Exercise: minimum optical phonon frequency and longitudinal speed of sound for a set of crystals that contain germanium

In the table, 14 crystals that contain germanium appear with their minimum optical phonon frequency and longitudinal speed of sound. Each value was calculated with MACE-MPA-0 in MACE 0.3.16.

| crystal | min. optical phonon at Γ (cm⁻¹) | longitudinal speed of sound (km/s) |
|---|---|---|
| GePb3C2 (C222_1) | 49.9 | 3.2 |
| CuGe3TeSe3 (P4/mmm) | -79.3 | 4.1 |
| Ni4PtGe (P-6m2) | -32.1 | 4.6 |
| GeSn3C2 (C222_1) | 70.0 | 4.7 |
| GeSn4C3 (P-43m) | 94.5 | 4.9 |
| Cu4SiGeO8 (I-4) | 75.9 | 5.4 |
| Y2HfGeO7 (Cm) | 93.9 | 5.5 |
| Al2Co9Ge (P4/mmm) | 96.1 | 5.5 |
| TiNb2GeC4 (P3m1) | 71.8 | 6.0 |
| SiGe (P-6m2) | 92.8 | 6.1 |
| MnCoSiGe (P2_1) | 128.8 | 6.1 |
| Ti6SiGe2 (P-62m) | 135.7 | 7.0 |
| Sc2SiGeO7 (Cm) | 91.6 | 7.9 |
| GeSiC2 (P3m1) | 192.8 | 8.7 |

Of all entries, GeSiC2 had the highest minimum optical phonon frequency (192.8 cm⁻¹) and CuGe3TeSe3 the lowest minimum optical phonon frequency (-79.3 cm⁻¹). When the crystals were compared by minimum optical phonon frequency and by longitudinal speed of sound, a higher minimum optical phonon frequency was mostly matched by a higher longitudinal speed of sound.

Comparing GeSn4C3 with TiNb2GeC4 gave a counterexample. The minimum optical phonon frequency of GeSn4C3, 94.5 cm⁻¹, was higher than that of TiNb2GeC4, 71.8 cm⁻¹, whereas its longitudinal speed of sound, 4.9 km/s, was lower than the 6.0 km/s found for TiNb2GeC4. We also recorded an exception for Al2Co9Ge against Sc2SiGeO7. With minimum optical phonon frequency values of 96.1 cm⁻¹ and 91.6 cm⁻¹, Al2Co9Ge was the one with the higher minimum optical phonon frequency, but its longitudinal speed of sound (5.5 km/s) was lower than that of Sc2SiGeO7 (7.9 km/s). For the 6 entries that contain silicon, the mean minimum optical phonon frequency came to 119.6 cm⁻¹, whereas the other entries gave 45.6 cm⁻¹. Where the table listed a negative phonon frequency, that frequency was in fact imaginary, and so the structure was not stable in the form that was computed. It should be kept in mind that calculations like these do not show whether all of these crystals can be made. Some exist only on paper.